## Calculated Poisson's ratio and longitudinal speed of sound of crystals of space group P-3m1

Here are 10 crystals of space group P-3m1, each with its Poisson's ratio and longitudinal speed of sound as calculated with PET-OMat-S in UPET 0.3.1.

```
crystal     Poisson's ratio  longitudinal speed of sound (km/s)
Cs2MgTiBr6           0.3322                                2.15
AgPtSn2              0.3701                                3.06
Sm2TeS2              0.3333                                3.89
GaPt9Sn2             0.3699                                3.93
Ta2NbP3              0.3191                                5.41
HfMoN2               0.2616                                6.50
TiTaCrN3             0.2971                                6.61
TiNbCrN3             0.2920                                7.88
Sc5RuN6              0.2720                                8.39
TiVCrN3              0.2789                                8.48
```

Crystals with a higher Poisson's ratio tend to have a lower longitudinal speed of sound. GaPt9Sn2 and Cs2MgTiBr6 run the other way. The Poisson's ratio of GaPt9Sn2, at 0.3699, is higher than the 0.3322 of Cs2MgTiBr6, yet the longitudinal speed of sound of GaPt9Sn2 is higher, at 3.93 km/s against 2.15 km/s. TiNbCrN3 and HfMoN2 break the pattern too. With 0.2920, TiNbCrN3 has the higher Poisson's ratio of the two, while HfMoN2 has 0.2616. Even so, TiNbCrN3 has the higher longitudinal speed of sound: 7.88 km/s, compared with 6.50 km/s for HfMoN2. Swapping one element for the next one down its group raises the Poisson's ratio each time: TiVCrN3 0.2789, TiNbCrN3 0.2920, TiTaCrN3 0.2971. Of all entries, AgPtSn2 has the highest Poisson's ratio (0.3701) and HfMoN2 the lowest Poisson's ratio (0.2616). Averaged over the 5 crystals that contain nitrogen, the Poisson's ratio is 0.2803. For the others it is 0.3449.